### Crystals that contain aluminium and their calculated band gaps

The band gaps of 17 crystals that contain aluminium, calculated at the HSE06@PBE level with GPAW 26.7.0, are listed in the table. The crystal structures had been relaxed beforehand with PBEsol. The mean atomic mass is not a calculated result but follows directly from the chemical formula.

```
crystal       structure  band gap (eV)  mean atomic mass (u)
AlIn2AsP2          Imm2           1.82                    66
AlIn3P4             R3m           1.80                    62
AlGa5As3P3         Pmm2           2.03                    58
Cs2AlAgF6         Fm-3m           5.62                    51
AlTlF4             C2/c           5.37                    51
Al5In2SbAsP5         Cm           1.56                    51
Al3Ga3AsP5           Cm           2.16                    43
AlInO3             Imma           3.47                    38
CaHfAl2O6          Imm2           6.10                    37
Ga3AlN4            Amm2           3.54                    37
ZnAl3GaCdO8         R3m           4.56                    33
Al8AsP7              R3           1.61                    32
Al5GaP2N4          P31m           1.86                    27
AlBP2            Pmn2_1           1.16                    25
AlInB4N6             Cm           4.37                    22
AlB3N4            P-43m           5.00                    14
AlGaH6             Imma           2.13                    13
```

A clear connection between band gap and mean atomic mass cannot be established from these data. Al3Ga3AsP5 and AlGaH6 have nearly the same band gap (2.16 eV and 2.13 eV) but clearly different mean atomic masses (43 u and 13 u).